## Minimum direct gap, mean nearest-neighbour distance and electron affinity: results for sheets that contain tellurium

For 8 sheets that contain tellurium, minimum direct gap, mean nearest-neighbour distance and electron affinity were calculated with PBE+D4 using CP2K. The results are listed below.

| crystal | form | minimum direct gap (eV) | mean nearest-neighbour distance (Å) | electron affinity (eV) |
|---|---|---|---|---|
| Ga2TeSe | 2 layers | 1.1 | 2.5158 | 4.26 |
| As2Te2Se | single layer | 1.2 | 2.6516 | 3.92 |
| Bi2As2Te2SeS3 | single layer | 0.8 | 2.6951 | 4.53 |
| InTe | single layer | 1.6 | 2.8241 | 3.48 |
| Bi4Te2Se3S | single layer | 1.1 | 2.9364 | 4.54 |
| Bi2TeSe2 | 2 layers | 0.6 | 2.9442 | 4.79 |
| Sb2Te2Se | 2 layers | 0.6 | 2.9702 | 5.04 |
| Bi2Te3 | single layer | 1.3 | 3.1046 | 4.36 |

At the top of the electron affinity range is Sb2Te2Se with 5.04 eV. At the bottom is InTe with 3.48 eV. In most pairs of crystals, the one with the larger electron affinity has the smaller minimum direct gap. The tendency does not hold for Bi4Te2Se3S and Bi2As2Te2SeS3. With electron affinity values of 4.54 eV and 4.53 eV, the minimum direct gap of Bi4Te2Se3S is larger: 1.1 eV against 0.8 eV.